### Results for crystals of space group Fmm2 that contain copper: lattice parameter b and formation energy

For this report I calculated the lattice parameter b and formation energy of 15 crystals of space group Fmm2 that contain copper with PBEsol, using GPAW, and the results are collected in the table. Calculations like these do not show whether all of these crystals can actually be made, and some of them exist only on paper.

| crystal | b (Å) | formation energy (eV/atom) |
|---|---|---|
| Cu5PdAs2P2 | 7.7665 | 0.044 |
| FeCu2SiTe4 | 8.3342 | 0.018 |
| Al3InCu2 | 8.7643 | -0.092 |
| Al3CoCu2 | 8.9223 | -0.107 |
| Al3NiCu2 | 8.7426 | -0.159 |
| Cu2HgGeTe2S2 | 8.2440 | -0.179 |
| CuPd5As2P2 | 8.2571 | -0.191 |
| Al3Cu2Ir | 9.3039 | -0.247 |
| Al3Cu2Rh | 9.2464 | -0.292 |
| Cu2HgSnSe2S2 | 8.0380 | -0.302 |
| CoCu2SnS4 | 7.5673 | -0.348 |
| FeCu2SnS4 | 7.6275 | -0.367 |
| CdCu2SiSe2S2 | 7.8673 | -0.451 |
| Rb2Ti2Cu2PN3 | 7.3454 | -0.615 |
| Cs2Cu2Br3Cl3 | 10.6206 | -1.157 |

- As far as this table shows, the formation energy does not follow the lattice parameter b in any obvious way.
- Of all the crystals in the table, Cs2Cu2Br3Cl3 has the largest lattice parameter b (10.6206 Å) and Rb2Ti2Cu2PN3 the smallest (7.3454 Å).
- The lattice parameter b is almost equal for Cu5PdAs2P2 (7.7665 Å) and CdCu2SiSe2S2 (7.8673 Å). Their formation energy, however, differs clearly: 0.044 eV/atom for Cu5PdAs2P2 and -0.451 eV/atom for CdCu2SiSe2S2.
- Averaged over the 3 crystals that contain tin, the lattice parameter b is 7.7443 Å. For the remaining crystals the average is 8.6179 Å.